# Computed effective hole mass, minimum direct gap and effective electron mass for a set of crystals of space group R3m

Calculated values of the effective hole mass, minimum direct gap and effective electron mass are presented for 7 crystals of space group R3m. The calculations were carried out with tblite 0.8.0 at the GFN1-xTB level. The geometries used here were obtained from earlier relaxations with PBEsol.

| crystal | hole mass (mₑ) | minimum direct gap (eV) | electron mass (mₑ) |
|---|---|---|---|
| Si6GeC7 | 0.92 | 2.992 | 0.5 |
| TiSi6C7 | 1.40 | 0.838 | 1.7 |
| Si7Ge | 0.29 | 0.986 | 0.3 |
| Si4SnC5 | 1.52 | 2.925 | 0.6 |
| Si9Ge | 0.29 | 1.074 | 0.3 |
| Si2C3 | 0.94 | 1.495 | 0.6 |
| Si13Ge | 0.29 | 1.058 | 0.3 |

The 4 crystals that contain carbon have a mean effective hole mass of 1.20 mₑ, compared with 0.29 mₑ for the remainder. A larger effective hole mass is, for the most part, accompanied by a larger effective electron mass. One exception is Si4SnC5 relative to TiSi6C7. The effective hole mass is 1.52 mₑ for Si4SnC5 and 1.40 mₑ for TiSi6C7, but the effective electron mass of Si4SnC5, 0.6 mₑ, is smaller than the 1.7 mₑ of TiSi6C7.